**Mean nearest-neighbour distance and band gap of crystals of space group R3c**

The table below lists the mean nearest-neighbour distance and band gap of 10 crystals of space group R3c, all calculated with vdW-DF-C09 in SIESTA 5.4.2.

```
crystal	mean nearest-neighbour distance (Å)	band gap (eV)
ScAlO3	1.92	4.73
LiNbO3	1.93	3.35
LiTaO3	1.94	3.70
ScGaO3	1.97	3.66
LuAlO3	1.94	5.11
BiFeO3	2.03	0.69
SrHgBr3	2.98	0.00
RuBiO3	2.11	0.00
NaNbO3	2.00	2.53
LaBiO3	2.36	3.04
```

Where the band gap is larger, the mean nearest-neighbour distance tends to be smaller. Compare LaBiO3 with BiFeO3. The band gap is larger for LaBiO3, 3.04 eV against 0.69 eV, and still the mean nearest-neighbour distance of LaBiO3 is larger: 2.36 Å against 2.03 Å. No crystal here has a mean nearest-neighbour distance above that of SrHgBr3, 2.98 Å, and none falls below that of ScAlO3, 1.92 Å.